## Table of outward shift of the neighbours, defect formation energy and maximum shift of a host atom: point defects in crystals that contain oxygen

The table lists outward shift of the neighbours, defect formation energy and maximum shift of a host atom for 8 point defects in crystals that contain oxygen. All values were calculated with MACE-MPA-0 in MACE 0.3.16.

```
crystal	crystal structure	defect	mean outward shift of neighbours (Å)	defect formation energy (eV)	max. shift of a host atom (Å)
K2TaNbO6	Pm	O vacancy (site 2 of 5), cell of 29 atoms	0.12	4.83	0.29
LaYO3	C2/m	O vacancy (site 1 of 3), cell of 29 atoms	0.15	5.96	0.22
Zn2GeSnO6	R3	Zn-on-Ge antisite, cell of 40 atoms	0.13	2.81	0.17
Al3GaO6	Cm	O vacancy (site 5 of 6), cell of 29 atoms	-0.02	6.05	0.44
Zn2Al3InO8	Cm	O vacancy (site 5 of 8), cell of 27 atoms	-0.09	4.85	0.40
Ba2NbGaO6	P4/mmm	Nb-on-Ga antisite, cell of 40 atoms	-0.05	-2.90	0.10
Sr2TiNbO6	I4/m	Sr vacancy, cell of 29 atoms	0.05	2.78	0.27
MgZn3O4	Pm	Zn-on-Mg antisite, cell of 32 atoms	0.02	2.41	0.03
```

Of all entries, the O vacancy in Al3GaO6 shows the highest defect formation energy (6.05 eV) and the Nb-on-Ga antisite in Ba2NbGaO6 the lowest (-2.90 eV). Mostly, the defect formation energy is higher in crystals whose maximum shift of a host atom is larger. The O vacancy in K2TaNbO6 and the O vacancy in LaYO3 go against this. The O vacancy in K2TaNbO6 has the larger maximum shift of a host atom (0.29 Å against 0.22 Å), yet its defect formation energy is lower: 4.83 eV against 5.96 eV. Each defect is neutral, and its energy counts atoms exchanged with the pure elements.